### Calculated elastic constant C33, elastic constant C44, volume per atom and elastic constant C11 for crystals that contain rubidium

The table below lists the elastic constant C33, elastic constant C44, volume per atom and elastic constant C11 of 12 crystals that contain rubidium, all calculated with PET-MAD-S 1.6 in UPET.

| crystal | C33 (GPa) | C44 (GPa) | volume per atom (Å³) | C11 (GPa) |
|---|---|---|---|---|
| RbCu4Te3 (P4/mmm) | 50 | 8.3 | 23.86 | 57.9 |
| Rb2SI3Br3 (R3m) | 25 | 6.2 | 36.24 | 22.9 |
| RbPb2PBr2 (P-6m2) | 60 | 20.5 | 32.33 | 41.5 |
| CsRbMg2F6 (P4/mmm) | 119 | 52.1 | 14.08 | 121.7 |
| RbMgInP2 (P-4m2) | 51 | 3.8 | 30.72 | 65.8 |
| Cs3RbLi2In2I12 (R3m) | 25 | 3.5 | 41.17 | 27.0 |
| Rb2Na2PBr (P4mm) | 26 | 7.2 | 32.83 | 38.3 |
| RbWAs2F (P4/mmm) | 111 | 48.6 | 21.44 | 236.3 |
| RbTi2PC (P4mm) | 67 | 6.0 | 23.14 | 106.0 |
| Rb2AgSbI6 (P4/mmm) | 26 | 3.9 | 43.52 | 40.7 |
| Rb2CuBiCl6 (P4/mmm) | 41 | 9.7 | 29.26 | 61.9 |
| Rb4VGaF12 (P-3m1) | 26 | 8.6 | 16.45 | 51.2 |

If we average separately, the 3 crystals that contain fluorine reach a mean elastic constant C33 of 85 GPa, and the rest reach 41 GPa. As a general pattern, the elastic constant C33 tends to be higher where the elastic constant C11 is higher. Some crystals may not follow it. Looking closely, Rb2CuBiCl6 and RbPb2PBr2 do not fit the pattern. The elastic constant C11 is 61.9 GPa for Rb2CuBiCl6 and 41.5 GPa for RbPb2PBr2, while the elastic constant C33 is 41 GPa for Rb2CuBiCl6 and 60 GPa for RbPb2PBr2, so the elastic constant C33 of Rb2CuBiCl6 is lower.